Volume per atom, electronic permittivity and band gap for crystals of space group Pm

Here are volume per atom, electronic permittivity and band gap for 7 crystals of space group Pm. The calculations used r2SCAN and were carried out in the unnamed plane-wave code. Some crystals in this set exist only on paper. Calculations of this kind cannot tell which ones can be made.

```
crystal       volume per atom (Å³)  electronic relative permittivity  band gap (eV)
ZrSi7C8                      11.05                               8.1            1.9
SiC3N4                        7.45                               5.4            1.8
TaNbV2O10                    13.01                               5.1            2.1
Ge5SnN8                      13.00                               5.0            2.1
Mg4Te3Se                     31.78                               4.8            2.7
Cs4Sn4Br5Cl7                 34.73                               3.6            3.2
Cs4Sn4BrCl11                 32.93                               3.4            3.4
```

The volumes per atom mostly follow the band gaps. A crystal with a larger band gap usually has a larger volume per atom. Cs4Sn4BrCl11 and Cs4Sn4Br5Cl7 run against this tendency. The band gap of Cs4Sn4BrCl11 is larger, at 3.4 eV against 3.2 eV. Yet its volume per atom is smaller, at 32.93 Å³ against 34.73 Å³.